For 15 crystals that contain oxygen, the table gives the band gap and density that PBE+D3 calculations in SIESTA yield. The calculations do not produce the mean atomic mass. It follows from the formula.

```json
[
  {"crystal": "Cd4SiSnO8", "structure": "P2/m", "band gap (eV)": 0.559, "density (g/cm³)": 7.074, "mean atomic mass (u)": 51.7},
  {"crystal": "GaCuO2", "structure": "P6_3/mmc", "band gap (eV)": 0.826, "density (g/cm³)": 6.111, "mean atomic mass (u)": 41.3},
  {"crystal": "Ag3BiO3", "structure": "R3c", "band gap (eV)": 1.455, "density (g/cm³)": 8.137, "mean atomic mass (u)": 82.9},
  {"crystal": "MgZn2O3", "structure": "Cm", "band gap (eV)": 1.564, "density (g/cm³)": 4.622, "mean atomic mass (u)": 33.8},
  {"crystal": "SiGeO4", "structure": "Cmmm", "band gap (eV)": 2.341, "density (g/cm³)": 5.114, "mean atomic mass (u)": 27.5},
  {"crystal": "Ba2H3NO6", "structure": "P-62m", "band gap (eV)": 2.530, "density (g/cm³)": 4.019, "mean atomic mass (u)": 32.3},
  {"crystal": "MgZnO2", "structure": "R-3m", "band gap (eV)": 2.577, "density (g/cm³)": 5.201, "mean atomic mass (u)": 30.4},
  {"crystal": "MgZnGe2O6", "structure": "R3", "band gap (eV)": 2.594, "density (g/cm³)": 5.375, "mean atomic mass (u)": 33.1},
  {"crystal": "LaGaO3", "structure": "Imma", "band gap (eV)": 3.162, "density (g/cm³)": 7.048, "mean atomic mass (u)": 51.3},
  {"crystal": "LaAlO3", "structure": "Imma", "band gap (eV)": 3.713, "density (g/cm³)": 6.452, "mean atomic mass (u)": 42.8},
  {"crystal": "AlGaO3", "structure": "R-3", "band gap (eV)": 3.718, "density (g/cm³)": 5.132, "mean atomic mass (u)": 28.9},
  {"crystal": "AlInP6O18", "structure": "P1", "band gap (eV)": 4.557, "density (g/cm³)": 3.182, "mean atomic mass (u)": 23.7},
  {"crystal": "MgAl2O4", "structure": "spinel", "band gap (eV)": 5.104, "density (g/cm³)": 3.472, "mean atomic mass (u)": 20.3},
  {"crystal": "P2O5", "structure": "Fdd2", "band gap (eV)": 5.223, "density (g/cm³)": 2.697, "mean atomic mass (u)": 20.3},
  {"crystal": "CO2", "structure": "P4_12_12", "band gap (eV)": 6.370, "density (g/cm³)": 3.194, "mean atomic mass (u)": 14.7}
]
```

In most cases, a crystal with a larger band gap shows a lower mean atomic mass. The tendency does not hold for LaAlO3 and SiGeO4. Although LaAlO3 has a larger band gap (3.713 eV against 2.341 eV), its mean atomic mass is higher than that of SiGeO4 (42.8 u against 27.5 u). Of all entries, CO2 has the largest band gap, at 6.370 eV, and Cd4SiSnO8 the smallest band gap, at 0.559 eV. On average, the band gap is 4.273 eV for the 4 crystals that contain aluminium and 2.655 eV for the rest. Band gaps calculated with PBE+D3 are usually smaller than measured ones.